The following table gives the maximum atomic spin moment, density of states near the Fermi level and mean nearest-neighbour distance of 11 crystals that contain cobalt. Every value in it was calculated with PBEsol in SIESTA 5.4.2.

| crystal | structure | max. spin moment of an atom (μB) | DOS within 0.2 eV of the Fermi level (states/eV per atom) | mean nearest-neighbour distance (Å) |
|---|---|---|---|---|
| Fe3Co2O5 | R-3m | 3.7 | 0.981 | 2.103 |
| MnCoPt2 | P3m1 | 3.5 | 1.072 | 2.549 |
| Fe2Co3Pd3 | P4mm | 3.0 | 0.758 | 2.508 |
| Fe2Co3Pt3 | P4mm | 2.9 | 0.797 | 2.516 |
| Fe3Co | P4/mmm | 2.6 | 0.583 | 2.431 |
| CoNi3Ag2Sn2 | Pm | 1.3 | 0.829 | 2.593 |
| AlCo2Ni | I4/mmm | 1.2 | 1.170 | 2.489 |
| CoCuSe2 | P3m1 | 1.0 | 0.905 | 2.307 |
| Co2Cu3AgSn2 | Amm2 | 0.7 | 0.678 | 2.579 |
| Hf2CoPt3Si4 | P-4m2 | 0.3 | 0.577 | 2.439 |
| AlCoCu | half-Heusler | 0.3 | 0.897 | 2.375 |

Of the crystals in the table, CoNi3Ag2Sn2 has the largest mean nearest-neighbour distance (2.593 Å) and Fe3Co2O5 the smallest (2.103 Å). I can make out no clear relation between mean nearest-neighbour distance and density of states near the Fermi level in this table. Fe2Co3Pd3 and AlCo2Ni have nearly the same mean nearest-neighbour distance (2.508 Å and 2.489 Å), but their density of states near the Fermi level differs clearly: 0.758 states/eV per atom against 1.170 states/eV per atom.